Data on crystals of space group P4/m that contain oxygen: lattice parameter c and elastic constant C13

Below are the lattice parameter c and elastic constant C13 of 6 crystals of space group P4/m that contain oxygen. All values come from PBEsol calculations run in the unnamed plane-wave code.

| crystal | c (Å) | C13 (GPa) |
|---|---|---|
| Li2WSnO6 | 3.889 | 61.28 |
| Li2HfWO6 | 3.938 | 48.14 |
| Li2NbSbO6 | 3.909 | 54.69 |
| Li2WGeO6 | 3.787 | 75.80 |
| Li2WPbO6 | 3.960 | 53.72 |
| Li2NbBiO6 | 4.010 | 43.71 |

Across the table, the lattice parameter c tends to be smaller in crystals whose elastic constant C13 is higher. Li2WPbO6 and Li2HfWO6 go against this tendency. The elastic constant C13 of Li2WPbO6 is higher (53.72 GPa against 48.14 GPa), yet its lattice parameter c is larger: 3.960 Å against 3.938 Å.